### Calculated values of volume per atom and density for elemental crystals

I computed the volume per atom and density of 6 elemental crystals at the PBEsol+D3(BJ) level with GPAW 26.7.0, and the table below summarizes the values.

```
crystal        volume per atom (Å³)  density (g/cm³)
Rh (fcc)                       13.3            12.88
Zn (fcc)                       13.4             8.11
Ga (P2_1/m)                    17.4             6.64
Ge (Ia-3)                      20.3             5.95
Ti (P6/mmm)                    15.6             5.10
Si (P6_3/mmc)                  19.7             2.37
```

Rh has the highest density in the table, at 12.88 g/cm³, while the lowest density, 2.37 g/cm³, belongs to Si. Looking at the densities and volumes per atom together, a higher density is mostly accompanied by a smaller volume per atom. This does not hold for Ga and Ti. Although the density of Ga is higher (6.64 g/cm³ compared with 5.10 g/cm³), its volume per atom of 17.4 Å³ is larger than the 15.6 Å³ of Ti. The higher density of Ga compared with Ti comes from its mean atomic mass, 70 u against 48 u. This outweighs its larger volume per atom.